The table lists work function and density of states near the Fermi level for 11 films with (010) faces that contain oxygen, calculated with r2SCAN in VASP. The calculations use structures relaxed earlier with PBEsol.

```
crystal          crystal structure                    film  work function (eV)  DOS within 0.2 eV of the Fermi level (states/eV per atom)
Na3C2O4(010)                     –   8 Å, C at the surface               3.079                                                      0.264
WMoO5(010)                    Amm2                   5.6 Å               3.569                                                      0.262
CrCo2Pd3O6(010)               C2/m                  12.8 Å               4.659                                                      0.248
HfWO4(010)                    Cmmm                   3.5 Å               4.700                                                      0.441
IrWO4(010)                    Cmmm                  13.4 Å               4.764                                                      0.284
NaO2(010)                     Pnnm                  11.1 Å               5.075                                                      0.997
Ag3NO3(010)                      –   9 Å, N at the surface               5.552                                                      0.360
VRuO4(010)                  P2_1/c                   4.8 Å               5.666                                                      0.707
TcO2(010)                   P2_1/c                   7.1 Å               5.758                                                      0.557
IrRuO4(010)                      –  10 Å, O at the surface               5.957                                                      0.535
Ag3O4(010)                       –   9 Å, O at the surface               6.219                                                      0.583
```

As a tendency, work function is larger in crystals whose density of states near the Fermi level is higher. Compare NaO2(010) and IrRuO4(010): density of states near the Fermi level 0.997 states/eV per atom against 0.535 states/eV per atom, work function 5.075 eV against 5.957 eV. Here the higher density of states near the Fermi level comes with a work function that is smaller. The mean density of states near the Fermi level is 0.329 states/eV per atom among the 3 crystals that contain tungsten and 0.531 states/eV per atom among the others.